For 9 nitrogen-doped crystals, the table reports distance to the site's neighbours, maximum gap near the Fermi level and change in volume per atom as obtained from calculations with PBEsol. These calculations were carried out in VASP 6.6.1.

| crystal | crystal structure | defect | mean distance to neighbours (Å) | max. gap near the Fermi level (eV) | change in volume (%) |
|---|---|---|---|---|---|
| HfSi3O8 | C2 | N-doped, cell of 24 atoms | 1.706 | 3.65 | 1.3 |
| SrTiO3 | P4/mmm | N-doped, +1% biaxial strain in the (001) plane, cell of 30 atoms | 1.945 | 1.11 | 0.6 |
| ScZnGaO4 | R3m | N-doped, cell of 28 atoms | 2.115 | 1.90 | 0.5 |
| SnSiO4 | Cmmm | N-doped, +0.8% biaxial strain in the (001) plane, cell of 24 atoms | 1.791 | 1.30 | 0.4 |
| Si3SnC4 | R3m | N-doped, −0.5% biaxial strain in the (111) plane, cell of 32 atoms | 1.979 | 1.41 | −0.2 |
| Si3GeC4 | P3m1 | N-doped, cell of 32 atoms | 1.932 | 1.13 | −0.5 |
| RbCdH2I3O | Cc | N-doped, cell of 32 atoms | 1.040 | 1.30 | −0.7 |
| MnP2O6 | P-31m | N-doped, cell of 27 atoms | 1.706 | 0.69 | −2.3 |
| Ga3As2P | Imm2 | N-doped, cell of 30 atoms | 2.033 | 0.43 | −3.5 |

In most cases, a larger change in volume per atom goes with a larger maximum gap near the Fermi level. The trend does not hold for N-doped SrTiO3 relative to N-doped Si3SnC4. The change in volume per atom is larger for N-doped SrTiO3 (0.6 %) than for N-doped Si3SnC4 (−0.2 %). The maximum gap near the Fermi level of N-doped SrTiO3 (1.11 eV) is nonetheless smaller than that of N-doped Si3SnC4 (1.41 eV). N-doped HfSi3O8 shows the largest maximum gap near the Fermi level in the table, with 3.65 eV. N-doped Ga3As2P lies at the other end, with 0.43 eV.